Minimum direct gap and mean nearest-neighbour distance of single layers

For 15 single layers, the minimum direct gap and mean nearest-neighbour distance were calculated with LAK. The program used was VASP. The table below shows the results.

<table>
<tr><th>crystal</th><th>minimum direct gap (eV)</th><th>mean nearest-neighbour distance (Å)</th></tr>
<tr><td>ScGe2SbS5</td><td>1.15</td><td>2.68</td></tr>
<tr><td>LiIO4</td><td>3.77</td><td>1.81</td></tr>
<tr><td>PbSb2Te4</td><td>1.23</td><td>3.16</td></tr>
<tr><td>GaN</td><td>2.76</td><td>1.86</td></tr>
<tr><td>ScSbTe2Se</td><td>1.17</td><td>2.93</td></tr>
<tr><td>Ge2SeS3</td><td>0.95</td><td>2.44</td></tr>
<tr><td>GaP</td><td>2.79</td><td>2.26</td></tr>
<tr><td>WSe2</td><td>1.63</td><td>2.55</td></tr>
<tr><td>GeBi2Te4</td><td>0.73</td><td>3.07</td></tr>
<tr><td>BiSbTe2S</td><td>1.10</td><td>2.98</td></tr>
<tr><td>ScSbTe2S</td><td>1.31</td><td>2.85</td></tr>
<tr><td>Bi2Se3</td><td>1.78</td><td>2.94</td></tr>
<tr><td>GeSb2Te4</td><td>0.63</td><td>3.02</td></tr>
<tr><td>PbO</td><td>2.89</td><td>2.35</td></tr>
<tr><td>MoSeS</td><td>1.59</td><td>2.47</td></tr>
</table>

LiIO4 has the largest minimum direct gap, 3.77 eV. GeSb2Te4 has the smallest, 0.63 eV. The table shows a tendency for the mean nearest-neighbour distance to decrease as the minimum direct gap increases. Some crystals do not fit this tendency. Compare Bi2Se3 and Ge2SeS3. Bi2Se3 has the larger minimum direct gap, 1.78 eV against 0.95 eV. Its mean nearest-neighbour distance, however, is larger: 2.94 Å against 2.44 Å. PbSb2Te4 and BiSbTe2S break the tendency too. The minimum direct gap of PbSb2Te4 is larger, at 1.23 eV compared with 1.10 eV for BiSbTe2S, but its mean nearest-neighbour distance is larger, at 3.16 Å compared with 2.98 Å.